Calculated values of longitudinal speed of sound, volume per atom and Young's modulus across crystals that contain zinc

The table that follows reports the longitudinal speed of sound, volume per atom and Young's modulus of 8 crystals that contain zinc, each calculated with PET-OMAD-S in UPET 0.3.1.

<table>
<tr><th>crystal</th><th>longitudinal speed of sound (km/s)</th><th>volume per atom (Å³)</th><th>Young's modulus (GPa)</th></tr>
<tr><td>ZnCuAgSnTe4 (Ama2)</td><td>3.29</td><td>29.7</td><td>38.9</td></tr>
<tr><td>Y2ZnHg (Heusler)</td><td>3.63</td><td>23.3</td><td>75.3</td></tr>
<tr><td>Zn2TeSe (R3m)</td><td>3.95</td><td>25.2</td><td>63.7</td></tr>
<tr><td>ZnCd4Se2S3 (Imm2)</td><td>4.02</td><td>24.7</td><td>50.7</td></tr>
<tr><td>Zn4TeSe3 (P-43m)</td><td>4.15</td><td>23.7</td><td>69.9</td></tr>
<tr><td>Li2ZnSnS4 (I-42m)</td><td>4.58</td><td>20.7</td><td>48.6</td></tr>
<tr><td>ZnAl2Se4 (spinel)</td><td>4.95</td><td>21.0</td><td>93.8</td></tr>
<tr><td>LiZnN (half-Heusler)</td><td>7.01</td><td>9.5</td><td>221.2</td></tr>
</table>

The values of the longitudinal speed of sound span from 3.29 km/s, found for ZnCuAgSnTe4, to 7.01 km/s, found for LiZnN. Crystals with a higher longitudinal speed of sound tend to have a smaller volume per atom.

The trend does not hold for ZnCd4Se2S3 and Y2ZnHg. Although the longitudinal speed of sound of ZnCd4Se2S3, 4.02 km/s, is higher than that of Y2ZnHg, 3.63 km/s, its volume per atom is larger, at 24.7 Å³ against 23.3 Å³. For the 3 crystals that contain tellurium, the mean longitudinal speed of sound comes to 3.80 km/s, against 4.84 km/s for all others.